## Calculated maximum shift of a host atom, defect formation energy and outward shift of the neighbours of point defects in crystals that contain sulfur

The table lists 17 point defects in crystals that contain sulfur with their maximum shift of a host atom, defect formation energy and outward shift of the neighbours. All values were calculated with PBEsol in VASP.

\begin{tabular}{lrrrrr}
\hline
crystal & crystal structure & defect & max. shift of a host atom (Å) & defect formation energy (eV) & mean outward shift of neighbours (Å) \\
\hline
Zn2CdHgS4 & P3m1 & S vacancy (next to 3 Hg and 1 Zn), +2.4\% biaxial strain in the (0001) plane, cell of 31 atoms & 0.572 & 1.73 & -0.325 \\
MgZn3HgS5 & R3m & S vacancy (next to 4 Zn), cell of 29 atoms & 0.596 & 3.70 & -0.203 \\
MgAg2SiS4 & I-4 & Mg vacancy, cell of 31 atoms & 0.213 & 4.29 & -0.152 \\
ZnCdSeS & R3m & Zn vacancy, cell of 27 atoms & 0.174 & 3.64 & -0.103 \\
Zn3SeS2 & R3m & S-on-Se antisite, cell of 24 atoms & 0.095 & -0.35 & -0.082 \\
SnPb3TeSe2S & Pmmm & Se vacancy, cell of 31 atoms & 0.273 & 2.15 & -0.068 \\
CuS2 & Pa-3 & Cu-on-S antisite, cell of 24 atoms & 0.153 & 1.86 & -0.054 \\
Sn3Se4S2 & – & Se-on-Sn antisite (next to 4 S and 2 Se), sheet, cell of 27 atoms & 0.047 & 1.84 & -0.039 \\
Hg6Te5S & P3m1 & S-on-Hg antisite (site 1 of 6), cell of 36 atoms & 0.559 & 2.01 & -0.026 \\
AlInS3 & P6\_3/mmc & S vacancy (3-fold site), cell of 29 atoms & 0.580 & 3.07 & 0.011 \\
SnS2 & Fd-3m & Sn vacancy, cell of 23 atoms & 0.963 & 3.45 & 0.022 \\
Co3Sn2S2 & R-3m & Sn vacancy (8-fold site), cell of 27 atoms & 0.094 & 2.10 & 0.067 \\
MgPb3S4 & R-3m & Pb vacancy (site 1 of 2), cell of 31 atoms & 0.093 & 2.25 & 0.069 \\
Au3PS3 & R3c & S-on-P antisite, cell of 28 atoms & 0.427 & 1.30 & 0.134 \\
TiSn3Te4S4 & R3m & S vacancy (next to 2 Sn and 1 Ti), cell of 23 atoms & 0.624 & 1.26 & 0.171 \\
AlTlSeS & R3m & Tl-on-Al antisite, cell of 28 atoms & 0.229 & 2.47 & 0.216 \\
KCSN & Pbcm & K vacancy, cell of 31 atoms & 0.285 & 3.93 & 0.235 \\
\hline
\end{tabular}

The defect formation energy does not follow the maximum shift of a host atom in any clear way here. Compare the S-on-Se antisite in Zn3SeS2 (maximum shift of a host atom 0.095 Å, defect formation energy -0.35 eV) with the Sn vacancy in Co3Sn2S2 (maximum shift of a host atom 0.094 Å, defect formation energy 2.10 eV). The maximum shifts of a host atom nearly match, the defect formation energies do not.

The defects are neutral. Their energies are for atoms exchanged with the pure elements.